**Longitudinal speed of sound, Debye temperature, Poisson's ratio and volume per atom for a set of crystals of space group Pm-3m**

This table contains the longitudinal speed of sound, Debye temperature, Poisson's ratio and volume per atom of 9 crystals of space group Pm-3m. All values were obtained from calculations with optB88-vdW in CP2K 2026.2.

```json
[
  {"crystal": "BaB6", "longitudinal speed of sound (km/s)": 8.622, "elastic Debye temperature (K)": 806.5, "Poisson's ratio": 0.1532, "volume per atom (Å³)": 11.207},
  {"crystal": "Na4ClF3", "longitudinal speed of sound (km/s)": 5.422, "elastic Debye temperature (K)": 423.4, "Poisson's ratio": 0.2292, "volume per atom (Å³)": 15.676},
  {"crystal": "Cd3PbSe4", "longitudinal speed of sound (km/s)": 3.630, "elastic Debye temperature (K)": 222.8, "Poisson's ratio": 0.2881, "volume per atom (Å³)": 25.736},
  {"crystal": "CsRb3H4", "longitudinal speed of sound (km/s)": 2.927, "elastic Debye temperature (K)": 193.3, "Poisson's ratio": 0.2028, "volume per atom (Å³)": 28.072},
  {"crystal": "CdPb3Se4", "longitudinal speed of sound (km/s)": 3.301, "elastic Debye temperature (K)": 198.5, "Poisson's ratio": 0.2716, "volume per atom (Å³)": 29.408},
  {"crystal": "Cs3RbH4", "longitudinal speed of sound (km/s)": 2.620, "elastic Debye temperature (K)": 167.3, "Poisson's ratio": 0.2065, "volume per atom (Å³)": 30.775},
  {"crystal": "La4PTe3", "longitudinal speed of sound (km/s)": 4.037, "elastic Debye temperature (K)": 222.6, "Poisson's ratio": 0.3035, "volume per atom (Å³)": 32.931},
  {"crystal": "SnPb3Te4", "longitudinal speed of sound (km/s)": 3.083, "elastic Debye temperature (K)": 180.2, "Poisson's ratio": 0.2412, "volume per atom (Å³)": 35.882},
  {"crystal": "Rb4IBr3", "longitudinal speed of sound (km/s)": 2.640, "elastic Debye temperature (K)": 136.6, "Poisson's ratio": 0.2864, "volume per atom (Å³)": 43.275}
]
```

As a general tendency, rather than a rule, the crystals with a larger volume per atom are those with a lower Debye temperature. Compared with CsRb3H4, La4PTe3 has the larger volume per atom (32.931 Å³ against 28.072 Å³) and nevertheless the higher Debye temperature (222.6 K against 193.3 K), contrary to the tendency. The largest volume per atom in the table belongs to Rb4IBr3, at 43.275 Å³, while the smallest is that of BaB6, at 11.207 Å³.